# Calculated elastic constant C13, elastic constant C33, formation energy and elastic constant C11 for crystals of four elements

For 16 crystals of four elements, the table reports the elastic constant C13, elastic constant C33, formation energy and elastic constant C11. These are calculated values: the unnamed code was used with PBE throughout.

```
crystal             C13 (GPa)  C33 (GPa)  formation energy (eV/atom)  C11 (GPa)
RbKCu2O3 (R-3m)            -8      21.11                      -0.761         77
Na4Mg2CS2 (P4/mmm)         13      39.54                      -0.166         72
TiZnCO (R3m)               55      66.54                      -0.790        237
LiIn2CuS4 (I-4)            41      69.29                      -0.724         64
Ca2MgGe2Pb (P-4m2)         19      70.87                      -0.277         50
AlInSbP (R3m)              27     105.82                      -0.240         98
Zn3HgSe2S2 (P3m1)          36     112.97                      -0.576         86
Y2AlGaN4 (P3m1)           100     188.55                      -0.989        182
CaMgTi2P4 (P4/mmm)         37     208.40                      -0.747        193
V2MnCoSb2 (R3m)           120     229.77                      -0.183        227
Al2Ga3InN6 (P-4m2)        132     240.34                      -0.615        326
ScAl2InN4 (P3m1)          101     262.04                      -0.951        256
HfAl2SnO6 (P4/mmm)        117     312.28                      -2.405        332
MgHfAl2O6 (P4/mmm)        115     349.95                      -2.610        386
Y2ScAlN4 (R-3m)            85     379.94                      -1.468        325
SrCaTa2O6 (P4/mmm)         87     380.63                      -2.799        385
```

The formation energy ranges from -2.799 eV/atom for SrCaTa2O6 to -0.166 eV/atom for Na4Mg2CS2. As a general tendency, the elastic constant C11 is lower where the formation energy is higher.

Not every pair follows the trend. Al2Ga3InN6, whose formation energy is higher than that of Y2AlGaN4 (-0.615 eV/atom versus -0.989 eV/atom), has an elastic constant C11 of 326 GPa, which is higher than the 182 GPa found for Y2AlGaN4. The 5 crystals that contain oxygen have a mean formation energy of -1.873 eV/atom, and the others one of -0.631 eV/atom.